**Computed formation energy and volume per atom across crystals of three elements**

The table below lists the formation energy and volume per atom of 15 crystals of three elements. I calculate all values with PBE in VASP. Keep in mind that PBE tends to give slightly larger volumes than measurements do, and therefore slightly low densities.

<table>
<tr><th>crystal</th><th>formation energy (eV/atom)</th><th>volume per atom (Å³)</th></tr>
<tr><td>YTiSi (P4/nmm)</td><td>-0.68</td><td>20.59</td></tr>
<tr><td>Lu2Ga8Fe (P4/mmm)</td><td>-0.41</td><td>17.67</td></tr>
<tr><td>Ag3Au2Bi (R32)</td><td>0.02</td><td>19.91</td></tr>
<tr><td>NbCo2Ni (Pmm2)</td><td>-0.06</td><td>12.51</td></tr>
<tr><td>AlAuS2 (P6_3/mmc)</td><td>-0.73</td><td>19.83</td></tr>
<tr><td>Sc2GaBi3 (P-6m2)</td><td>-0.31</td><td>28.87</td></tr>
<tr><td>Sc4Se3N (Pm-3m)</td><td>-1.34</td><td>18.45</td></tr>
<tr><td>YTaO4 (I4_1md)</td><td>-3.20</td><td>13.46</td></tr>
<tr><td>Sm3Fe6Ge2 (Im-3m)</td><td>-0.20</td><td>16.65</td></tr>
<tr><td>Co2NiAg (P4mm)</td><td>0.19</td><td>12.63</td></tr>
<tr><td>Sc3AlN4 (P4/mmm)</td><td>-1.65</td><td>10.90</td></tr>
<tr><td>MnFePt (Cm)</td><td>-0.02</td><td>13.29</td></tr>
<tr><td>Ho2V3Au (P6_3/mmc)</td><td>-0.06</td><td>18.85</td></tr>
<tr><td>TiBiO3 (cubic perovskite)</td><td>-1.98</td><td>12.48</td></tr>
<tr><td>TbFe11Mo (Imm2)</td><td>-0.01</td><td>12.97</td></tr>
</table>

Of all the crystals here, Sc2GaBi3 comes out with the largest volume per atom (28.87 Å³), while Sc3AlN4 has the smallest (10.90 Å³). I see no clear relation between the volume per atom and the formation energy in this table.